The minimum optical phonon frequency and maximum zone-centre phonon frequency without LO shift of crystals of three elements

This section turns to 18 crystals of three elements, whose minimum optical phonon frequency and maximum zone-centre phonon frequency without LO shift were computed with PET-MAD-S 1.6+D3(BJ) as implemented in UPET and are listed in the table that follows.

```
crystal,min. optical phonon at Γ (cm⁻¹),"max. phonon at Γ, no LO shift (cm⁻¹)"
In2TeSe (R3m),35.10,217.56
AlIn2P3 (P3m1),51.37,435.96
GaInO3 (Cmc2_1),71.33,723.64
Hf2SnO6 (P-3m1),85.03,598.48
Y4As2Te3 (P-6m2),-55.29,225.77
MoTeS (R3m),159.61,389.75
Si3SnC4 (P3m1),118.67,925.57
Zn2BrCl3 (P3m1),24.86,271.59
MgZnCl4 (C2/m),92.57,328.51
B4PN3 (P-6m2),-494.95,1695.46
AlIn7Te8 (Cm),16.46,333.05
InAlN2 (P4/mmm),-131.66,676.19
Hf3Se2S4 (P-3m1),17.25,317.58
Sb2Te2S (R3m),53.97,234.23
Al2SbP (P3m1),75.85,411.96
HfTiS4 (P-3m1),32.29,375.08
LiC2N3 (Cmcm),54.35,2375.39
SrRu2O6 (P-31m),110.28,659.90
```

- The highest minimum optical phonon frequency in the table is found for MoTeS, namely 159.61 cm⁻¹, and the lowest for B4PN3, namely −494.95 cm⁻¹.
- The maximum zone-centre phonon frequency without LO shift offers little guidance as to the minimum optical phonon frequency here, since the two show no clear connection across the table.
- Averaging the minimum optical phonon frequency separately gives −190.75 cm⁻¹ for the 3 crystals that contain nitrogen and 59.29 cm⁻¹ for the rest of the table.

Negative values in the phonon table should be read as imaginary frequencies. Wherever they occur, the structure cannot be regarded as stable in this form.